**Minimum optical phonon frequency, elastic constant C33 and Debye temperature of crystals of space group R-3m that contain oxygen from calculation**

Using the unnamed code, we computed the minimum optical phonon frequency, elastic constant C33 and Debye temperature of 6 crystals of space group R-3m that contain oxygen at the r2SCAN level. The results are listed in the table.

```
crystal,min. optical phonon at Γ (cm⁻¹),C33 (GPa),elastic Debye temperature (K)
KBiO2,-92,112.5,315.8
CuBiO2,16,205.7,218.2
InCuO2,127,349.7,349.9
GaCuO2,133,516.4,489.6
Ti2CO,236,424.8,816.7
LiCoO2,248,242.2,740.2
```

For the majority of entries, a crystal whose Debye temperature is higher than that of another also has a higher minimum optical phonon frequency. For KBiO2 and CuBiO2 the trend is reversed: KBiO2 has the higher Debye temperature of the two (315.8 K against 218.2 K), while its minimum optical phonon frequency is lower (-92 cm⁻¹ against 16 cm⁻¹). The minimum optical phonon frequency ranges from -92 cm⁻¹ for KBiO2 to 248 cm⁻¹ for LiCoO2. Imaginary phonon frequencies appear in the table as negative values. A structure with even one of them is not stable in this form.